# Bulk modulus, transverse speed of sound and minimum direct gap for crystals that contain arsenic

For 17 crystals that contain arsenic, I calculated the bulk modulus, transverse speed of sound and minimum direct gap with LDA, using Quantum ESPRESSO. The values are collected below.

```
crystal	structure	bulk modulus (GPa)	transverse speed of sound (km/s)	minimum direct gap (eV)
Ba2AsCl	R-3m	32.84	1.969	0.80
Al4Sb3As	P3m1	59.89	2.715	0.28
Al2SbAs	R3m	64.49	2.906	0.48
In3AsP2	I-4m2	67.64	2.472	0.21
Ga3As2P	I-4m2	79.72	3.093	0.90
Al3As2P	Imm2	80.26	3.589	1.45
Al3As2P	I-4m2	80.27	3.589	1.68
Al2AsP	P-4m2	82.65	3.758	1.31
Al2AsP	I-42d	82.69	3.758	1.33
Al3AsP2	P3m1	84.92	3.952	2.35
Al3AsP2	I-4m2	85.07	3.952	1.72
MgBe2As2	P-3m1	85.24	3.464	2.49
Al4AsP3	P3m1	86.15	3.985	1.93
Al4AsP3	R3m	86.17	4.062	2.12
AlB3As2P2	R3m	128.31	4.953	1.42
ScNiAs	half-Heusler	140.60	3.533	1.34
BAs	zinc blende	147.36	4.991	3.29
```

The highest bulk modulus in the table belongs to BAs (147.36 GPa), and the lowest to Ba2AsCl (32.84 GPa). There is a general tendency for the bulk modulus to be higher in crystals whose transverse speed of sound is higher, with some departures. One departure from the trend: Al3AsP2 (P3m1) has a higher transverse speed of sound than ScNiAs (3.952 km/s versus 3.533 km/s), while its bulk modulus is lower (84.92 GPa versus 140.60 GPa).